This table holds density, volume per atom and effective electron mass for 15 crystals that contain zinc. The calculations used r2SCAN as implemented in the unnamed code. Whether every crystal here can be made is not clear from these calculations. Some are hypothetical.

```
crystal       structure  density (g/cm³)  volume per atom (Å³)  electron mass (mₑ)
ZnTe        zinc blende              5.6                 28.56                0.11
ZnSiSb2           I-42d              5.1                 27.46                0.16
ZnSnSbP              Cc              5.2                 26.69                0.05
Zn2Sn2SbP3           C2              4.9                 24.59                0.07
ZnSiSbAs     I2_12_12_1              4.9                 24.39                0.09
ZnSe             P6_3mc              5.3                 22.74                0.13
ZnBeTeSe          I-4m2              5.1                 22.68                0.20
ZnBeTeSe           Ima2              5.1                 22.66                0.23
Zn6Se5S            P31m              5.1                 22.20                0.14
Zn3HgS4            P3m1              5.2                 21.03                0.16
ZnCd2O3          Cmc2_1              6.4                 14.58                0.08
ZnO              P6_3mc              5.7                 11.80                0.18
CaZnC2O6            R-3              3.5                 10.70                1.01
Zn2GaPN4            I-4              5.6                 10.60                0.29
ZnO           rock salt              7.0                  9.71                0.22
```

In volume per atom, ZnO (rock salt) sits at the bottom with 9.71 Å³. ZnTe sits at the top with 28.56 Å³. A larger volume per atom tends to go with a smaller effective electron mass. The trend fails for ZnSiSb2 and ZnCd2O3. ZnSiSb2 has the larger volume per atom of the two, 27.46 Å³ against 14.58 Å³. Still, its effective electron mass is larger, at 0.16 mₑ against 0.08 mₑ.